### Calculated band gap and electron affinity for films that contain oxygen

Below are the band gap and electron affinity of 10 films that contain oxygen, all calculated with LDA using CP2K. The geometries come from a prior relaxation carried out with HSE06.

| crystal | crystal structure | film | band gap (eV) | electron affinity (eV) |
|---|---|---|---|---|
| Mg2ZnCdO4(11-20) | P3m1 | 6.7 Å | 1.5 | 4.361 |
| ScVO4(001) | I4_1/a | 5.3 Å | 3.0 | 5.187 |
| ZnAlNO(100) | Pca2_1 | 13.7 Å | 1.7 | 4.066 |
| SnO2(110) | Pbcn | 11.0 Å | 1.0 | 6.514 |
| MgNiO3(0001) | R-3 | 4.5 Å | 1.3 | 3.227 |
| LaBiO4(001) | C2/c | 8.3 Å | 0.8 | 5.229 |
| Bi2SeO6(110) | Ccce | 8.0 Å | 2.5 | 4.419 |
| Bi2SO2(100) | Pnnm | 3.8 Å | 1.4 | 3.820 |
| MgVO3(010) | Cmcm | 20.3 Å | 0.5 | 4.049 |
| Pb3O4(100) | Pbam | 17.0 Å | 1.3 | 5.233 |

The largest band gap in the table belongs to ScVO4(001) (3.0 eV), the smallest to MgVO3(010) (0.5 eV). The electron affinity does not follow the band gap in any clear way here.